This table collects calculated densities for 7 crystals of space group P-1. The method throughout is PBE+D3(BJ), and the program is the unnamed code. The mean atomic mass is not a result of the calculations. It follows directly from the chemical formula.

\begin{tabular}{lrr}
\hline
crystal & density (g/cm³) & mean atomic mass (u) \\
\hline
N & 1.0 & 14.0 \\
H2C2O & 1.3 & 8.4 \\
F & 1.7 & 19.0 \\
C & 2.2 & 12.0 \\
NaP2 & 2.3 & 28.3 \\
Al & 2.8 & 27.0 \\
SnSe & 6.3 & 98.8 \\
\hline
\end{tabular}

As a rule, crystals with a higher density also have a higher mean atomic mass, though the tendency is not strict. One exception is H2C2O. Its density is higher than that of N (1.3 g/cm³ against 1.0 g/cm³), yet its mean atomic mass is lower (8.4 u against 14.0 u).

N is less dense than H2C2O even though its atoms are heavier. The reason is that they take up more room, 23.4 Å³ per atom against 10.4 Å³, and density is the mean atomic mass divided by the volume per atom. Of the crystals listed, SnSe has the highest density, at 6.3 g/cm³, and N has the lowest density, at 1.0 g/cm³.